## Calculated lattice parameter a and linear thermal expansion coefficient at 300 K of crystals with the fcc structure

The lattice parameter a and linear thermal expansion coefficient at 300 K of 18 crystals with the fcc structure were calculated with PET-OMAD-S in UPET 0.3.1, and the results are collected in the following table.

| crystal | a (Å) | linear thermal expansion at 300 K (×10⁻⁶/K) |
|---|---|---|
| Tc | 3.8331 | 6.70 |
| Ir | 3.8290 | 6.95 |
| Ru | 3.7677 | 7.36 |
| Re | 3.8803 | 8.15 |
| Rh | 3.7777 | 8.27 |
| Pt | 3.9147 | 9.47 |
| Fe | 3.4038 | 11.12 |
| Y | 4.9751 | 12.18 |
| Mn | 3.4612 | 13.01 |
| Pd | 3.8740 | 13.07 |
| Cu | 3.5641 | 15.73 |
| Au | 4.0767 | 16.72 |
| Ag | 4.0496 | 17.03 |
| Al | 4.0149 | 17.54 |
| Ca | 5.4513 | 20.96 |
| Ba | 6.1663 | 21.82 |
| Sr | 5.9239 | 23.60 |
| Pb | 4.9355 | 31.66 |

The linear thermal expansion coefficient at 300 K and the lattice parameter a tend to rise together: where the linear thermal expansion coefficient at 300 K is larger, the lattice parameter a is usually larger too. One exception is Fe compared with Tc. Its linear thermal expansion coefficient at 300 K of 11.12 ×10⁻⁶/K exceeds the 6.70 ×10⁻⁶/K of Tc, while its lattice parameter a of 3.4038 Å is smaller than the 3.8331 Å of Tc. Once more the tendency fails for Cu and Re. Of the two, Cu shows the larger linear thermal expansion coefficient at 300 K, 15.73 ×10⁻⁶/K against 8.15 ×10⁻⁶/K, but Cu's lattice parameter a of 3.5641 Å is smaller than the value of 3.8803 Å obtained for Re. Of all the crystals in the table, Pb has the largest linear thermal expansion coefficient at 300 K, 31.66 ×10⁻⁶/K, and Tc the smallest, 6.70 ×10⁻⁶/K.